A table of crystals that contain carbon with their density and mean nearest-neighbour distance

Here are 9 crystals that contain carbon together with their density and mean nearest-neighbour distance. These values are calculated, not measured: the method is PBE, and the program is SIESTA.

| crystal | density (g/cm³) | mean nearest-neighbour distance (Å) |
|---|---|---|
| TaWC (R3m) | 15.7 | 2.149 |
| NbW3C3 (R3m) | 13.9 | 2.161 |
| TaNbC (P3m1) | 11.3 | 2.196 |
| TiWC2 (R-3m) | 10.3 | 2.174 |
| TaNbVC3 (P3m1) | 9.4 | 2.177 |
| Pb2C (Imma) | 9.3 | 2.253 |
| Ag6CS (P-6m2) | 8.1 | 2.485 |
| Zr4CN3 (C2/m) | 7.0 | 2.304 |
| ZrVC2 (R-3m) | 6.3 | 2.188 |

Comparing the columns, crystals with a larger mean nearest-neighbour distance mostly have a lower density. A departure from this is found for TaNbC and TaNbVC3. Although the mean nearest-neighbour distance of TaNbC is larger (2.196 Å versus 2.177 Å), its density is higher (11.3 g/cm³ versus 9.4 g/cm³). Pb2C and ZrVC2 also go against the tendency. The mean nearest-neighbour distance of Pb2C is larger (2.253 Å versus 2.188 Å), and still the density of Pb2C, at 9.3 g/cm³, is higher than that of ZrVC2, at 6.3 g/cm³.